# Table of formation energies for crystals that contain silicon

The table lists the formation energies of 8 crystals that contain silicon, calculated with PBEsol in GPAW 26.7.0. The mean atomic mass needs no calculation beyond the formula.

| crystal | mean atomic mass (u) | formation energy (eV/atom) |
|---|---|---|
| TiSi5SnC5 (Pm) | 30.59 | 0.12 |
| Ti4Ta2WMoSi8 (Amm2) | 66.11 | -0.43 |
| Ta3NiSi4 (Pm) | 89.24 | -0.40 |
| NiRuSiGe (Pm) | 65.12 | -0.44 |
| SiSn (NiAs type) | 73.40 | 0.32 |
| ZrTaIr2Si2 (Pmn2_1) | 118.80 | -1.00 |
| Si6Ge7Pb2C (P3m1) | 68.96 | 0.32 |
| Si7Ge4Sn (Cm) | 50.49 | 0.07 |

The formation energy does not follow the mean atomic mass in any clear way here. For the 3 crystals that contain tantalum, the mean formation energy is -0.61 eV/atom. For the rest it is 0.08 eV/atom.